The density of states near the Fermi level and Fermi velocity of the 7 crystals of two elements in the following table are calculated values, obtained with optB86b-vdW as implemented in VASP. Each structure entered these calculations after a prior relaxation with r2SCAN. Unlike the other columns, the mean atomic mass is derived from the formula rather than calculated.

| crystal | structure | DOS within 0.2 eV of the Fermi level (states/eV per atom) | mean atomic mass (u) | mean Fermi velocity (×10⁵ m/s) |
|---|---|---|---|---|
| ZrCu | Cmcm | 1.0 | 77.39 | 2.373 |
| MnRu | Imma | 1.1 | 78.00 | 2.865 |
| TaRu | Imma | 0.7 | 141.01 | 4.086 |
| Ta2C | CdI2 type | 0.2 | 124.64 | 4.517 |
| MoB2 | P6/mmm | 0.5 | 39.19 | 6.365 |
| ZrN | rock salt | 0.3 | 52.62 | 10.122 |
| InAg3 | Cu3Au type | 0.3 | 109.61 | 11.994 |

At one end of the range stands InAg3, whose Fermi velocity of 11.994 ×10⁵ m/s is the highest in the table, and at the other end ZrCu, with 2.373 ×10⁵ m/s. The density of states near the Fermi level and the Fermi velocity tend to move in opposite directions: where the density of states near the Fermi level is higher, the Fermi velocity is mostly lower. The tendency does not hold for every pair. ZrN has the higher density of states near the Fermi level (0.3 states/eV per atom against 0.2 states/eV per atom for Ta2C), yet its Fermi velocity of 10.122 ×10⁵ m/s is higher than that of Ta2C, at 4.517 ×10⁵ m/s.